Unnamed-code calculations at the PBEsol level were carried out for 17 crystals that contain tungsten, and the resulting basal-plane product of resistivity and mean free path, bulk modulus, mean nearest-neighbour distance and Drude plasma energy are tabulated below.

\begin{tabular}{lrrrr}
\hline
crystal & basal-plane product of resistivity and mean free path (×10⁻¹⁶ Ω m²) & bulk modulus (GPa) & mean nearest-neighbour distance (Å) & Drude plasma energy (eV) \\
\hline
WC (WC type) & 23.502 & 409.5 & 2.19 & 3.31 \\
Nb2WCN2 (P-6m2) & 17.320 & 338.9 & 2.18 & 2.58 \\
TiTaWC3 (I4mm) & 7.421 & 331.6 & 2.13 & 6.11 \\
HfWN2 (P-6m2) & 31.846 & 319.6 & 2.19 & 1.88 \\
VWN (R3m) & 9.166 & 315.7 & 2.05 & 4.56 \\
HfTiWC3 (P3m1) & 14.105 & 298.8 & 2.19 & 4.33 \\
TaWC (R3m) & 9.157 & 293.0 & 2.13 & 5.59 \\
TiWN (R3m) & 10.451 & 273.5 & 2.08 & 4.74 \\
WP (WC type) & 11.889 & 259.3 & 2.45 & 6.03 \\
VWC (I-4m2) & 8.482 & 249.0 & 2.00 & 3.87 \\
AlCo2W (P4/mmm) & 11.936 & 247.6 & 2.47 & 4.73 \\
V2W (I4/mmm) & 4.535 & 232.5 & 2.61 & 7.29 \\
VWSi3Ge (P4mm) & 16.120 & 196.4 & 2.57 & 3.34 \\
TaWGe4 (P4/mmm) & 15.240 & 178.1 & 2.71 & 4.06 \\
TiWGe2 (P4mm) & 9.170 & 172.6 & 2.67 & 5.07 \\
Ti2CuW (P4/mmm) & 7.819 & 164.6 & 2.68 & 4.79 \\
Ti2AlW (P4/mmm) & 10.725 & 153.6 & 2.72 & 4.21 \\
\hline
\end{tabular}

Where the bulk modulus is higher, the mean nearest-neighbour distance is, as a rule, smaller. An exception is formed by WC and VWC: the bulk modulus of WC (409.5 GPa) is higher than that of VWC (249.0 GPa), yet its mean nearest-neighbour distance (2.19 Å) is larger than that of VWC (2.00 Å).

For HfWN2 relative to TiWN, too, the tendency is not observed. With 319.6 GPa against 273.5 GPa, the bulk modulus of HfWN2 is higher, whereas its mean nearest-neighbour distance of 2.19 Å is larger than the value of 2.08 Å found for TiWN. The bulk modulus of VWC (249.0 GPa) is nearly the same as that of AlCo2W (247.6 GPa), but the mean nearest-neighbour distance differs clearly: 2.00 Å against 2.47 Å.

Whether each of these crystals can actually be made is not shown by such calculations, and some are known only on paper.